Maximum shift of a host atom and maximum atomic spin moment of fluorine interstitials

We report here the maximum shift of a host atom and maximum atomic spin moment of 7 fluorine interstitials, as calculated at the r2SCAN level in VASP.

| crystal | crystal structure | defect | max. shift of a host atom (Å) | max. spin moment of an atom (μB) |
|---|---|---|---|---|
| Rb4MoS4 | P-43m | F interstitial, cell of 37 atoms | 0.120 | 1.30 |
| ScAl2N3 | Cm | F interstitial, cell of 37 atoms | 0.173 | 0.45 |
| CsF | rock salt | F interstitial, cell of 33 atoms | 0.226 | 0.25 |
| NaLi3S2 | Fd-3m | F interstitial, cell of 25 atoms | 0.398 | 0.12 |
| Al2GaInO6 | Cm | F interstitial, cell of 31 atoms | 0.914 | 0.52 |
| PbF2 | Pnma | F interstitial, cell of 25 atoms | 1.202 | 0.34 |
| MgZnO2 | R-3m | F interstitial, cell of 29 atoms | 1.514 | 0.45 |

Of the crystals considered, the F interstitial in MgZnO2 has the largest maximum shift of a host atom, at 1.514 Å, whereas the F interstitial in Rb4MoS4, at 0.120 Å, has the smallest. No clear relationship between the maximum atomic spin moment and the maximum shift of a host atom is apparent in this table.